This table collects calculated band gap and formation energy for 10 crystals that contain oxygen, obtained with PBEsol as implemented in GPAW. From the formula alone follows the mean atomic mass, so this column is not a calculated result.

```
crystal              band gap (eV)  formation energy (eV/atom)  mean atomic mass (u)
MgAl4SnO8 (C2/m)             0.489                      -2.443                 27.07
SiGe3O8 (Cmmm)               2.211                      -1.989                 31.16
VMn2FeO6 (P4/mmm)            0.000                      -1.295                 31.27
BaNbAl2O6 (R32)              0.000                      -2.564                 38.02
HfTi5O6 (P-6)                0.000                      -2.679                 42.82
BaSr2Zr3O9 (P4/mmm)          3.208                      -3.355                 48.68
LaScAlBiO6 (I-4)             2.312                      -2.846                 51.58
Ba2LaVO6 (I4/m)              1.537                      -2.866                 56.05
Sr2RuPbO6 (P4/mmm)           0.000                      -1.713                 57.95
LaYTa2O8 (P2)                3.896                      -3.293                 59.81
```

- Taking only the 3 crystals that contain lanthanum, the mean band gap comes to 2.582 eV. The remaining crystals give 0.844 eV.
- On the whole, the formation energy runs against the band gap, with a larger band gap usually accompanied by a lower formation energy.
- For SiGe3O8 and HfTi5O6, the tendency is reversed. Although SiGe3O8 has the larger band gap (2.211 eV against 0.000 eV), its formation energy of -1.989 eV/atom is higher than that of HfTi5O6, -2.679 eV/atom.

As is usual for PBEsol, the band gaps here are likely smaller than measured.